The defect formation energy, maximum shift of a host atom and outward shift of the neighbours listed here for 7 point defects in crystals that contain caesium are calculated values. We obtained them with PBE in CP2K.

<table>
<tr><th>crystal</th><th>crystal structure</th><th>defect</th><th>defect formation energy (eV)</th><th>max. shift of a host atom (Å)</th><th>mean outward shift of neighbours (Å)</th></tr>
<tr><td>Cs2KScCl6</td><td>Fm-3m</td><td>K-on-Cs antisite, cell of 30 atoms</td><td>0.480</td><td>0.041</td><td>−0.025</td></tr>
<tr><td>CsK3Cl4</td><td>Pm-3m</td><td>Cl vacancy (next to 6 K), cell of 31 atoms</td><td>4.523</td><td>0.093</td><td>0.093</td></tr>
<tr><td>Cs2CdHgF6</td><td>Fm-3m</td><td>Cs vacancy, cell of 29 atoms</td><td>5.639</td><td>0.126</td><td>0.084</td></tr>
<tr><td>CsRbTeSe4</td><td>Cm</td><td>Te-on-Se antisite (site 1 of 2), cell of 28 atoms</td><td>0.222</td><td>0.139</td><td>0.035</td></tr>
<tr><td>Cs2InAgBr6</td><td>Fm-3m</td><td>Cs vacancy, cell of 29 atoms</td><td>4.819</td><td>0.151</td><td>0.089</td></tr>
<tr><td>CsScBr2Cl</td><td>Cmmm</td><td>Sc vacancy, +2.25% biaxial strain in the (110) plane, cell of 29 atoms</td><td>−1.302</td><td>0.173</td><td>0.157</td></tr>
<tr><td>Cs2HgPdI6</td><td>I4/mmm</td><td>Hg-on-Pd antisite, cell of 40 atoms</td><td>0.107</td><td>0.229</td><td>0.229</td></tr>
</table>

Of the crystals listed, the Hg-on-Pd antisite in Cs2HgPdI6 has the largest outward shift of the neighbours (0.229 Å) and the K-on-Cs antisite in Cs2KScCl6 the smallest (−0.025 Å). Across the table, a larger maximum shift of a host atom tends to go with a larger outward shift of the neighbours. The Te-on-Se antisite in CsRbTeSe4 and the Cl vacancy in CsK3Cl4 go against this tendency. The Te-on-Se antisite in CsRbTeSe4 has the larger maximum shift of a host atom of the two (0.139 Å against 0.093 Å), yet its outward shift of the neighbours (0.035 Å) is smaller than that of the Cl vacancy in CsK3Cl4 (0.093 Å). Keep in mind that the defects are neutral and that their energies refer to exchange of atoms with the pure elements.